Below are change in volume per atom, maximum atomic spin moment and gap between filled and empty levels for 9 point defects in crystals that contain gold. These are calculated values, obtained with PBEsol in the unnamed code.

```
crystal     crystal structure                      defect  change in volume (%)  max. spin moment of an atom (μB)  gap between filled and empty levels (eV)
Cs4AgAu3O4               Fmm2  Pb-doped, cell of 36 atoms                   2.1                              0.05                                     0.110
CsAuO                  I4/mmm                     8.33% F                   1.0                              0.14                                     0.358
KAuS                     Cmcm   P-doped, cell of 24 atoms                   0.5                              0.25                                     0.175
LiAuF6                    R-3  Cd-doped, cell of 32 atoms                   0.2                              0.39                                     0.000
AuPO4                    C2/c  Pt-doped, cell of 36 atoms                   0.2                              0.44                                     0.077
AlAuAsBr                   Cc  Si-doped, cell of 32 atoms                   0.1                              0.19                                     0.319
LaAuPb                 P6_3mc  Ce-doped, cell of 24 atoms                  −0.5                              0.89                                     0.000
Zr2AuIrSn2                R3m  Fe-doped, cell of 24 atoms                  −1.2                              0.73                                     0.000
AgAuO                    Cmme  Ni-doped, cell of 24 atoms                  −1.8                              0.66                                     0.000
```

The largest maximum atomic spin moment is found for Ce-doped LaAuPb, with 0.89 μB. The smallest is found for Pb-doped Cs4AgAu3O4, with 0.05 μB. In most cases, the crystal with the larger change in volume per atom has the smaller maximum atomic spin moment. An exception: Ce-doped LaAuPb has a larger change in volume per atom than Ni-doped AgAuO (−0.5 % against −1.8 %), yet its maximum atomic spin moment of 0.89 μB is larger than the 0.66 μB of Ni-doped AgAuO.